**Calculated net spin moments per atom of crystals that contain tungsten**

Listed here are 13 crystals that contain tungsten together with their net spin moments per atom. The calculations used PBE as implemented in FLEUR MaX-R8.1. The column of mean atomic mass is taken from the formulas alone.

```
crystal            mean atomic mass (u)  net moment per atom (μB)
Co2Ru4WMo (P-6m2)                100.24                      0.38
FeWB (Fmmm)                       83.50                      0.00
MnW (Cmmm)                       119.39                      0.66
CrWSb2 (P-3m1)                   119.84                      0.94
Ta3CoW2Mo3 (R3)                  139.70                      0.17
Co7W (Pmm2)                       74.55                      1.09
MnWSb2 (P-3m1)                   120.57                      0.79
Fe3WMo2Ge2 (Pmm2)                 86.07                      0.76
NaCrWS4 (P2/m)                    55.30                      0.24
MnW (R-3m)                       119.39                      0.75
Co3W (Cu3Au type)                 90.16                      0.12
HfCrWC3 (P3m1)                    75.06                      0.31
NbCrW3N5 (P3m1)                   76.65                      0.08
```

Of all entries, Co7W has the largest net spin moment per atom (1.09 μB) and FeWB the smallest (0.00 μB). Mean atomic mass does not follow net spin moment per atom in any clear way here. Averaged over the 3 crystals that contain manganese, the net spin moment per atom is 0.73 μB. The remaining crystals average 0.41 μB.